Calculated mean nearest-neighbour distance and estimated Vickers hardness of crystals of space group P3m1 that contain nitrogen

Listed below are 8 crystals of space group P3m1 that contain nitrogen with their mean nearest-neighbour distance and estimated Vickers hardness. All values were computed with PBEsol using the unnamed code.

```
crystal     mean nearest-neighbour distance (Å)  estimated Vickers hardness (GPa)
AlGa2In3N6                                1.992                             10.68
AlGaPN                                    2.058                              7.73
AlIn3P3N                                  2.341                              5.15
Al3GaP2N2                                 2.030                              7.77
AlGa3In2N6                                1.959                             12.10
AlIn5As3N3                                2.292                              4.76
GaAlN2                                    1.909                             16.98
AlGa2As2N                                 2.182                              5.84
```

Of the crystals listed, AlIn3P3N has the largest mean nearest-neighbour distance (2.341 Å) and GaAlN2 the smallest (1.909 Å). The table shows a broad inverse relation between mean nearest-neighbour distance and estimated Vickers hardness: a larger mean nearest-neighbour distance usually accompanies a lower estimated Vickers hardness. The trend does not hold for AlIn3P3N relative to AlIn5As3N3: mean nearest-neighbour distance 2.341 Å against 2.292 Å, estimated Vickers hardness 5.15 GPa against 4.76 GPa. The crystal with the larger mean nearest-neighbour distance thus has the higher estimated Vickers hardness.